The table below lists the heat capacity at 300 K, minimum direct gap and bulk modulus of 16 crystals of space group R-3m, all calculated with PBEsol in VASP.

\begin{tabular}{lrrr}
\hline
crystal & isobaric heat capacity at 300 K (J/(K·mol of atoms)) & minimum direct gap (eV) & bulk modulus (GPa) \\
\hline
Ca2BrN & 23.0 & 2.31 & 61 \\
CsLaS2 & 24.3 & 2.50 & 41 \\
KLuS2 & 23.8 & 2.97 & 49 \\
LiYS2 & 23.6 & 2.80 & 53 \\
CuInS2 & 22.8 & 1.12 & 65 \\
RbBiS2 & 24.6 & 1.68 & 42 \\
K4CdBi2 & 25.3 & 0.45 & 12 \\
SrHgO2 & 21.5 & 2.86 & 62 \\
Ca2PCl & 24.1 & 1.64 & 39 \\
CdPb3Se4 & 25.4 & 0.33 & 58 \\
ScGaIn2N4 & 21.0 & 1.26 & 196 \\
CoCuO2 & 18.1 & 0.61 & 206 \\
Sr2HN & 20.6 & 1.76 & 44 \\
KLaTe2 & 25.0 & 2.03 & 27 \\
Ba2BrN & 24.6 & 0.96 & 43 \\
Sr2IN & 24.1 & 1.84 & 47 \\
\hline
\end{tabular}

CoCuO2 has the highest bulk modulus in the table, at 206 GPa, and K4CdBi2 the lowest, at 12 GPa. Look down the table and a trend appears: crystals whose bulk modulus is higher usually have a heat capacity at 300 K that is lower. Compare CdPb3Se4 with Ca2PCl. CdPb3Se4 has a higher bulk modulus, 58 GPa against 39 GPa, and still its heat capacity at 300 K, at 25.4 J/(K·mol of atoms), is higher than that of Ca2PCl, at 24.1 J/(K·mol of atoms).